The 10 point defects in crystals that contain aluminium in the table below are compared by their maximum atomic spin moment and gap between filled and empty levels, which were computed with CP2K at the PBE level. For the structures, I used geometries that had been relaxed earlier with PBEsol.

| crystal | crystal structure | defect | max. spin moment of an atom (μB) | gap between filled and empty levels (eV) |
|---|---|---|---|---|
| AlGa5As3P3 | Cm | Al-on-P antisite (site 3 of 3), cell of 36 atoms | 0.00 | 0.00 |
| YAlO3 | R-3c | 12.5% Cd | 0.11 | 0.00 |
| RbKAlAgF6 | F-43m | K vacancy, cell of 39 atoms | 0.19 | 0.00 |
| AlGaIn2O6 | Cm | Cd-doped, cell of 30 atoms | 0.33 | 0.09 |
| Sc2AlGaO6 | R3 | Pb-doped, cell of 40 atoms | 0.40 | 0.29 |
| Al3GaO6 | Cm | Pb-doped, cell of 30 atoms | 0.44 | 0.06 |
| ScAl2GaO6 | R3 | Ge-doped, cell of 40 atoms | 0.67 | 0.24 |
| Y6ScAlN8 | C2/m | 12.5% C | 0.67 | 0.00 |
| Al5GaN6 | P31m | N interstitial, cell of 37 atoms | 0.68 | 0.42 |
| AlGa2InO6 | Cm | Co-doped, cell of 30 atoms | 2.94 | 0.35 |

Although the maximum atomic spin moment of Y6ScAlN8 with 12.5% C (0.67 μB) is almost equal to that of the N interstitial in Al5GaN6 (0.68 μB), the two crystals differ clearly in gap between filled and empty levels, with 0.00 eV and 0.42 eV. Crystals with a larger maximum atomic spin moment tend to have a larger gap between filled and empty levels as well, although this is a general tendency and not a strict rule. An example that breaks the trend is Y6ScAlN8 with 12.5% C, whose maximum atomic spin moment of 0.67 μB is larger than the 0.33 μB of Cd-doped AlGaIn2O6, but whose gap between filled and empty levels of 0.00 eV is smaller than the 0.09 eV of Cd-doped AlGaIn2O6. Among the 7 crystals that contain gallium, the gap between filled and empty levels averages 0.21 eV, whereas the other crystals average 0.00 eV.